### On the electron affinity, surface energy and mean nearest-neighbour distance of films that contain oxygen

The following table holds calculated electron affinity, surface energy and mean nearest-neighbour distance for 7 films that contain oxygen. The calculations used PBE+D4 and were run in CP2K 2026.2.

```
crystal       crystal structure    film  electron affinity (eV)  surface energy (J/m²)  mean nearest-neighbour distance (Å)
SiO2(001)                rutile   5.4 Å                     3.7                   1.45                               1.6802
Bi2TeO2(101)             I4/mmm   7.7 Å                     3.3                   0.72                               2.3954
Bi2SeO2(101)             I4/mmm   7.5 Å                     3.0                   0.68                               2.3440
KBrO3(11-20)                R3m  14.8 Å                     2.8                   0.24                               1.9313
CaSO4(110)                F-43m  12.0 Å                     2.6                   0.16                               1.6253
MgO(11-20)             P6_3/mmc   5.2 Å                     2.3                   1.33                               2.0012
Al2O3(0001)                R-3c   8.7 Å                     1.6                   2.06                               1.7966
```

The highest surface energy in the table belongs to Al2O3(0001), the lowest surface energy to CaSO4(110). Between electron affinity and surface energy, the values in the table reveal no clear connection.